None of the values in this table are measured. The formation energy, elastic constant C11, transverse speed of sound and bulk modulus of these 11 crystals of three elements come from MACE-MPA-0 calculations carried out in MACE 0.3.16.

```
crystal    structure  formation energy (eV/atom)  C11 (GPa)  transverse speed of sound (km/s)  bulk modulus (GPa)
Fe6Ge2B        P-62m                      −0.147      224.6                               2.9              156.63
MgPbO3           R3c                      −1.757      223.4                               2.9              122.30
MgZnSe2       P6_3mc                      −0.981       80.7                               2.3               50.38
Mn6AuIr        P-6m2                       0.000      172.5                               2.4               42.31
KGdTe2          R-3m                      −1.448       50.5                               1.8               26.90
Al4CoPt       P4/mmm                      −0.553      256.5                               3.1              139.13
Sn5Te4Se      I4/mmm                      −0.324       64.3                               1.8               38.40
TiVFe2        P4/mmm                      −0.267      247.0                               3.4              159.69
ThSiO4      I4_1/amd                      −3.541      272.3                               3.1              156.86
Si2Ge5Sn3        R3m                       0.074      104.6                               2.3               63.07
TiVN2          P-3m1                      −1.253      487.7                               5.0              299.30
```

The bulk modulus runs from 26.90 GPa for KGdTe2 up to 299.30 GPa for TiVN2. In most cases, going to a crystal with a higher bulk modulus also brings a higher transverse speed of sound. The tendency does not hold everywhere. Take Si2Ge5Sn3 and Mn6AuIr: Si2Ge5Sn3 has the higher bulk modulus, 63.07 GPa against 42.31 GPa, but its transverse speed of sound of 2.3 km/s is lower than the 2.4 km/s of Mn6AuIr.